Crystals of three elements: volume per atom, density and density of states near the Fermi level

Listed below are the volume per atom, density and density of states near the Fermi level of 7 crystals of three elements, as calculated in the unnamed code with HSE12s.

```
crystal   structure  volume per atom (Å³)  density (g/cm³)  DOS within 0.2 eV of the Fermi level (states/eV per atom)
SrZnSi     P6_3/mmc                 24.22            4.138                                                      0.134
Sr2Ti2O5     P4/mmm                 12.78            5.068                                                      0.144
Al3NiRh2     P4/mmm                 12.55            7.619                                                      0.254
NbW2Si6        C222                 13.55            8.567                                                      0.199
Cu4PdSn          C2                 14.17            9.361                                                      0.190
TaWMo4         Cmmm                 15.78           13.130                                                      0.384
Ta3WSi2        Fmm2                 15.52           13.962                                                      0.526
```

The volume per atom ranges from 12.55 Å³ for Al3NiRh2 to 24.22 Å³ for SrZnSi. There is no evident relation in this table between the density of a crystal and its volume per atom. Density may be expressed as the ratio of the mean atomic mass to the volume per atom. When these quantities are given in u and Å³ respectively, the factor 1.6605 converts the result to g/cm³.